For 17 films that contain tantalum, the density of states near the Fermi level and work function shown below come from calculations with PBE, run in GPAW 26.7.0.

| crystal | crystal structure | film | DOS within 0.2 eV of the Fermi level (states/eV per atom) | work function (eV) |
|---|---|---|---|---|
| TaNb3N4(11-20) | P-6m2 | 7.4 Å | 0.491 | 3.97 |
| HfTa2C3(001) | Immm | 4.8 Å | 0.655 | 4.32 |
| TiTa(010) | Cmmm | 13.9 Å | 1.782 | 4.52 |
| TiTaAlC(11-20) | R3m | 6.1 Å | 0.692 | 3.53 |
| TaIrSi(010) | Pnma | 5.7 Å | 0.671 | 4.69 |
| Ta2WMoSi8(010) | Cmm2 | 4.0 Å | 0.962 | 4.45 |
| Ta3Si4Ge2(001) | C2 | 13.3 Å | 0.651 | 4.29 |
| Ta2WSi6(001) | – | 13 Å, Ta at the surface | 0.582 | 4.07 |
| HfTa2O6(10-10) | P-3m1 | 9.4 Å | 0.425 | 4.11 |
| Ti3Ta(10-10) | – | 11 Å, Ta at the surface | 1.288 | 3.93 |
| TaCu(11-20) | R-3m | 9.8 Å | 0.816 | 3.76 |
| ZrTaSi4(001) | – | 9 Å, Zr at the surface | 0.563 | 3.48 |
| TaV4(110) | – | 8 Å, V at the surface | 1.470 | 4.20 |
| TaN(11-20) | – | 9 Å, Ta at the surface | 0.529 | 4.43 |
| Ta2AsP(010) | Imm2 | 8.6 Å | 0.662 | 4.69 |
| TaAl3(100) | I4/mmm | 5.8 Å | 0.602 | 4.38 |
| Ta4Nb2C3(10-10) | – | 8 Å, Nb at the surface | 0.788 | 3.28 |

Looking at density of states near the Fermi level alone, TiTa(010) leads with 1.782 states/eV per atom, and HfTa2O6(10-10) trails with 0.425 states/eV per atom. Knowing the density of states near the Fermi level of a crystal here says little about its work function. Split the table in two. The 3 crystals that contain titanium average 1.254 states/eV per atom in density of states near the Fermi level, the remainder 0.705 states/eV per atom.